**Calculated maximum zone-centre phonon frequency without LO shift, density and minimum direct gap of crystals that contain nitrogen**

We calculate maximum zone-centre phonon frequency without LO shift, density and minimum direct gap for 8 crystals that contain nitrogen with PBE+D3(BJ), using VASP, and list them below.

| crystal | max. phonon at Γ, no LO shift (cm⁻¹) | density (g/cm³) | minimum direct gap (eV) |
|---|---|---|---|
| GaB3P2N2 (Imm2) | 1205.0 | 2.8 | 1.7 |
| SnPN3 (Amm2) | 1066.9 | 4.6 | 1.4 |
| TiSnN2Cl2 (Pmm2) | 785.3 | 4.1 | 1.4 |
| ZrNCl (Pmmn) | 646.0 | 4.0 | 1.8 |
| GaInN2 (P-4m2) | 605.6 | 6.5 | 0.3 |
| HfBrN (R-3m) | 602.8 | 8.3 | 2.4 |
| HfIN (R-3m) | 595.8 | 8.7 | 2.2 |
| LiSbNF (R3m) | 544.4 | 4.7 | 2.2 |

As a rule, where the maximum zone-centre phonon frequency without LO shift is higher, the density is lower. Compare SnPN3 with ZrNCl: the maximum zone-centre phonon frequency without LO shift of SnPN3 is higher at 1066.9 cm⁻¹ (against 646.0 cm⁻¹), but its density of 4.6 g/cm³ is higher than the 4.0 g/cm³ of ZrNCl.